Crystals of space group R3m that contain tin: calculated densities of states near the Fermi level

In the table below are the densities of states near the Fermi level of 9 crystals of space group R3m that contain tin. These values were not taken from elsewhere but calculated by us with PBE in GPAW. We took the crystal structures as relaxed earlier with PBEsol. We list the mean atomic mass only for reference, since it follows from the chemical formula and not from the calculations.

| crystal | DOS within 0.2 eV of the Fermi level (states/eV per atom) | mean atomic mass (u) |
|---|---|---|
| ZnSnBi2 | 0.15 | 150.5 |
| AgAu2Sn | 0.24 | 155.1 |
| CdSnAsP | 0.23 | 84.3 |
| Cu2Ag3AuSn2 | 0.24 | 110.6 |
| CoCu4AgSn2 | 0.47 | 82.3 |
| Cu2Ag3PdSn2 | 0.29 | 99.3 |
| NiCu4AgSn2 | 0.31 | 82.3 |
| CdSnSb2 | 0.21 | 118.7 |
| Cu4AgPdSn2 | 0.28 | 88.2 |

Looking across the table, the density of states near the Fermi level and the mean atomic mass mostly move in opposite directions, so that a higher density of states near the Fermi level usually comes with a lower mean atomic mass. Against this trend, AgAu2Sn combines a higher density of states near the Fermi level than CdSnSb2 (0.24 states/eV per atom versus 0.21 states/eV per atom) with a mean atomic mass that is higher (155.1 u versus 118.7 u). The 5 crystals that contain copper have a mean density of states near the Fermi level of 0.32 states/eV per atom, against 0.21 states/eV per atom for the remaining ones.

The calculations do not establish that all of these crystals can be made, and some of them are purely hypothetical.